For this table we took 9 crystals that contain tantalum and ran HSE06 calculations in the unnamed code to get their minimum optical phonon frequency, elastic constant C44 and volume per atom. The mean atomic mass column came from the formulas, not from the calculations.

\begin{tabular}{lrrrr}
\hline
crystal & min. optical phonon at Γ (cm⁻¹) & C44 (GPa) & mean atomic mass (u) & volume per atom (Å³) \\
\hline
TaAlCu2 (P4/mmm) & 133.2 & 122.44 & 83.8 & 13.99 \\
Ta3MoN4 (P-6m2) & 161.0 & 211.61 & 86.9 & 10.47 \\
Ta2Al3Rh (P6\_3/mmc) & 75.7 & 124.24 & 91.0 & 15.16 \\
TaMoSi (P-62m) & 96.4 & 160.49 & 101.7 & 15.11 \\
Ta2Al3Ir (P6\_3/mmc) & 39.3 & 130.27 & 105.8 & 15.20 \\
TaNbGe (I4/mmm) & 95.5 & 50.05 & 115.5 & 17.19 \\
Ta6CN2 (P-31m) & 126.1 & 172.19 & 125.1 & 13.36 \\
TaW2Mo3 (P4/mmm) & 95.1 & 118.34 & 139.4 & 15.91 \\
HfTaGe (I4/mmm) & 96.5 & 90.12 & 144.0 & 18.27 \\
\hline
\end{tabular}

Ta3MoN4 stood out with the highest elastic constant C44 of the set, 211.61 GPa, and TaNbGe with the lowest elastic constant C44, 50.05 GPa. Crystals whose elastic constant C44 was higher usually had a volume per atom that was smaller, with some exceptions. One exception was Ta2Al3Ir against TaAlCu2. Ta2Al3Ir had the higher elastic constant C44 (130.27 GPa against 122.44 GPa), yet its volume per atom was larger, 15.20 Å³ against 13.99 Å³. Averaged over the 3 crystals that contain molybdenum, the elastic constant C44 came to 163.48 GPa, and over the rest to 114.89 GPa.